Calculations with PBEsol in the unnamed code give the lattice parameter c, bulk modulus, density and shear modulus for the 12 crystals of space group Cc that contain sulfur in the table below. These calculations say nothing about whether each crystal can be made. Several are known only on paper.

| crystal | c (Å) | bulk modulus (GPa) | density (g/cm³) | shear modulus (GPa) |
|---|---|---|---|---|
| NaH3SO5 | 7.959 | 25.4 | 2.128 | 13 |
| In2SeS2 | 7.410 | 21.3 | 4.692 | 13 |
| MgAg2SnTe3S | 8.782 | 42.4 | 5.372 | 13 |
| In2TeS2 | 7.117 | 24.3 | 4.871 | 13 |
| Ag2HgSnTe3S | 8.806 | 46.6 | 6.494 | 14 |
| CdAg2SnTe3S | 8.798 | 45.3 | 5.917 | 14 |
| GaInTeS2 | 7.115 | 21.3 | 4.442 | 14 |
| Al2TeSeS | 7.101 | 26.1 | 3.688 | 18 |
| AlGaTeS2 | 7.056 | 27.6 | 3.826 | 20 |
| InCuSeS | 6.910 | 69.2 | 5.379 | 25 |
| GaCuTeS | 6.816 | 69.3 | 5.491 | 32 |
| GaCuSeS | 6.588 | 78.8 | 5.123 | 34 |

Of the crystals in the table, 3 contain copper. Their mean bulk modulus is 72.4 GPa, while that of the others is 31.1 GPa. On the whole, the shear modulus is higher where the bulk modulus is higher, although this is a tendency and not a strict rule. MgAg2SnTe3S and GaInTeS2 go against this. Although MgAg2SnTe3S has the higher bulk modulus of the two (42.4 GPa and 21.3 GPa), its shear modulus of 13 GPa is lower than the 14 GPa of GaInTeS2. Ag2HgSnTe3S and AlGaTeS2 also go against the tendency. Although Ag2HgSnTe3S has the higher bulk modulus (46.6 GPa compared with 27.6 GPa), its shear modulus (14 GPa) is lower than that of AlGaTeS2 (20 GPa).